## Tantalum-doped crystals compared by maximum atomic spin moment and maximum gap near the Fermi level

For 16 tantalum-doped crystals the table gives maximum atomic spin moment and maximum gap near the Fermi level. The numbers were calculated with HSE06, run in VASP. The atoms sit where a prior r2SCAN relaxation put them.

```
crystal    crystal structure                      defect  max. spin moment of an atom (μB)  max. gap near the Fermi level (eV)
MgTiO3                   R3c  Ta-doped, cell of 40 atoms                               0.3                                 4.6
ZrSiO4              I4_1/amd  Ta-doped, cell of 48 atoms                               0.8                                 4.2
Mg3WN4                Pmn2_1  Ta-doped, cell of 32 atoms                               0.2                                 4.0
HfW2O8                 P-3m1  Ta-doped, cell of 33 atoms                               0.7                                 3.7
ZrGeO4                I4_1/a  Ta-doped, cell of 24 atoms                               0.8                                 3.7
Rb3Cr2Cl9           P6_3/mmc  Ta-doped, cell of 28 atoms                               3.3                                 2.8
Ba2NbFeO6              Fm-3m  Ta-doped, cell of 40 atoms                               4.2                                 2.7
WSnO5                     Pm  Ta-doped, cell of 28 atoms                               0.2                                 2.4
Mn3WO6                   R-3  Ta-doped, cell of 40 atoms                               4.5                                 2.1
HfWO5                     Cc  Ta-doped, cell of 28 atoms                               0.7                                 2.0
HfNb3O6                  R-3  Ta-doped, cell of 40 atoms                               0.1                                 1.2
ZnTe             zinc blende  Ta-doped, cell of 32 atoms                               1.7                                 1.1
Cu2ZnSnS4                I-4  Ta-doped, cell of 32 atoms                               0.7                                 1.0
InP              zinc blende  Ta-doped, cell of 32 atoms                               1.1                                 0.9
CuInS2                 I-42d  Ta-doped, cell of 32 atoms                               1.2                                 0.7
Hf2Si3C5                 R3m  Ta-doped, cell of 30 atoms                               0.2                                 0.4
```

Ta-doped Mn3WO6 has the largest maximum atomic spin moment in the table, 4.5 μB, while Ta-doped HfNb3O6 has the smallest, 0.1 μB. In this table, maximum gap near the Fermi level and maximum atomic spin moment show no clear relation.